Given below are elastic constant C13 and c-axis lattice thermal conductivity at 300 K of 10 crystals of space group P-4m2, as calculated with PBEsol using GPAW 26.7.0.

| crystal | C13 (GPa) | c-axis lattice thermal conductivity at 300 K (W/(m K)) |
|---|---|---|
| GePbC2 | 95.13 | 61.2 |
| TiSiC2 | 139.36 | 50.5 |
| AlInP2 | 60.12 | 26.6 |
| ZnBeS2 | 67.88 | 23.0 |
| Si7Sn | 57.27 | 17.9 |
| AlInAs2 | 49.90 | 16.2 |
| MgCdS2 | 53.22 | 8.7 |
| MgCdSe2 | 44.16 | 6.0 |
| MgCdTe2 | 33.77 | 4.8 |
| ZnHgS2 | 60.62 | 2.3 |

At 61.2 W/(m K), the c-axis lattice thermal conductivity at 300 K of GePbC2 is the highest in the table. The lowest is that of ZnHgS2, at 2.3 W/(m K). A higher c-axis lattice thermal conductivity at 300 K mostly goes with a higher elastic constant C13 here.

The trend is not followed by AlInAs2 and ZnHgS2. The c-axis lattice thermal conductivity at 300 K of AlInAs2 is higher (16.2 W/(m K), against 2.3 W/(m K) for ZnHgS2), while the elastic constant C13 of AlInAs2, at 49.90 GPa, is lower than the 60.62 GPa of ZnHgS2. For the series MgCdS2 8.7 W/(m K), MgCdSe2 6.0 W/(m K), MgCdTe2 4.8 W/(m K), one element is replaced by the next heavier member of its group each time. The c-axis lattice thermal conductivity at 300 K falls at every step. The mean c-axis lattice thermal conductivity at 300 K is 6.5 W/(m K) for the 3 crystals that contain cadmium and 28.2 W/(m K) for all others.